The table below lists the densities of states near the Fermi level of 11 crystals of space group P2_1/m, calculated with PBE in FLEUR. The crystal structures used in these calculations had previously been relaxed with PBEsol. The mean atomic mass is determined by the formula of each crystal and is therefore independent of the calculations.

| crystal | DOS within 0.2 eV of the Fermi level (states/eV per atom) | mean atomic mass (u) |
|---|---|---|
| PdPtSi2 | 0.24 | 89.4 |
| CuPd2Sn | 0.35 | 98.8 |
| TiW | 1.18 | 115.9 |
| TaW | 0.74 | 182.4 |
| HfTiSi2 | 0.27 | 70.6 |
| CoPtB2 | 0.51 | 68.9 |
| Ni2SiGe | 0.29 | 54.5 |
| Ir2SiGe | 0.51 | 121.3 |
| VPt2Si | 0.72 | 117.3 |
| In2CuSn | 0.40 | 103.0 |
| TiPtSi2 | 0.32 | 74.8 |

TiW shows the highest density of states near the Fermi level in the set, 1.18 states/eV per atom, while the lowest density of states near the Fermi level, 0.24 states/eV per atom, is found for PdPtSi2. For most pairs of crystals in the table, the one with the higher density of states near the Fermi level also has the higher mean atomic mass. One departure from the trend concerns CoPtB2 and PdPtSi2. With 0.51 states/eV per atom against 0.24 states/eV per atom, CoPtB2 has the higher density of states near the Fermi level, but its mean atomic mass (68.9 u) is lower than that of PdPtSi2 (89.4 u). Crystals that contain silicon, 6 in number, show a mean density of states near the Fermi level of 0.39 states/eV per atom, while the others show 0.64 states/eV per atom.